Computed density of states near the Fermi level, lattice parameter b and lattice parameter a of crystals of space group P2/m that contain selenium

We calculate the density of states near the Fermi level, lattice parameter b and lattice parameter a of 7 crystals of space group P2/m that contain selenium with LDA, using CP2K, and collect the results below.

| crystal | DOS within 0.2 eV of the Fermi level (states/eV per atom) | b (Å) | a (Å) |
|---|---|---|---|
| Al4Te3Se3 | 0.176 | 3.75 | 6.60 |
| ZrTiSe4 | 0.224 | 3.58 | 5.90 |
| ZrSnSe4 | 0.251 | 3.73 | 5.90 |
| TiSnSe4 | 0.297 | 3.62 | 5.78 |
| TiSnSe2S2 | 0.262 | 3.54 | 5.59 |
| MoSnSe4 | 0.525 | 3.53 | 5.57 |
| VSbSe4 | 0.494 | 3.59 | 5.55 |

Al4Te3Se3 has the largest lattice parameter a in the table, at 6.60 Å, and VSbSe4 the smallest, at 5.55 Å. A larger lattice parameter a usually goes with a lower density of states near the Fermi level in this set. Compare TiSnSe4 and TiSnSe2S2. The lattice parameter a of TiSnSe4 is larger, 5.78 Å against 5.59 Å, yet its density of states near the Fermi level of 0.297 states/eV per atom is higher than the 0.262 states/eV per atom of TiSnSe2S2.